The band gap, minimum optical phonon frequency, maximum zone-centre phonon frequency without LO shift and elastic constant C33 of some crystals of space group R3m

We calculated the band gap, minimum optical phonon frequency, maximum zone-centre phonon frequency without LO shift and elastic constant C33 of 10 crystals of space group R3m with PBEsol. The calculations were run in the unnamed code. The results are in the table.

| crystal | band gap (eV) | min. optical phonon at Γ (cm⁻¹) | max. phonon at Γ, no LO shift (cm⁻¹) | C33 (GPa) |
|---|---|---|---|---|
| Ga2In5Sb7 | 0.00 | 20.21 | 201.05 | 81.4 |
| Ga2In5As7 | 0.00 | 25.47 | 250.73 | 111.7 |
| Ga2In5N7 | 0.00 | 41.06 | 659.13 | 283.5 |
| Al4AsP3 | 1.20 | 67.38 | 454.26 | 159.7 |
| WSiC2 | 0.00 | 133.33 | 780.60 | 461.0 |
| MoSiC2 | 0.00 | 134.95 | 778.54 | 435.2 |
| B4AsP3 | 0.95 | 136.59 | 799.93 | 398.7 |
| NbSiC2 | 0.00 | 137.19 | 698.97 | 386.6 |
| BaTiO3 | 2.32 | 164.05 | 517.27 | 249.3 |
| VSiC2 | 0.00 | 167.70 | 770.27 | 399.9 |

WSiC2 has the highest elastic constant C33 in the table, at 461.0 GPa. Ga2In5Sb7 has the lowest elastic constant C33, at 81.4 GPa. In most cases, a higher elastic constant C33 goes with a higher maximum zone-centre phonon frequency without LO shift. There may be exceptions. Compare MoSiC2 with B4AsP3. The elastic constant C33 is higher for MoSiC2 (435.2 GPa) than for B4AsP3 (398.7 GPa). But the maximum zone-centre phonon frequency without LO shift of MoSiC2 (778.54 cm⁻¹) is lower than that of B4AsP3 (799.93 cm⁻¹). Taking only the 4 crystals that contain carbon, the mean elastic constant C33 is 420.7 GPa. Taking all the others, it is 214.1 GPa.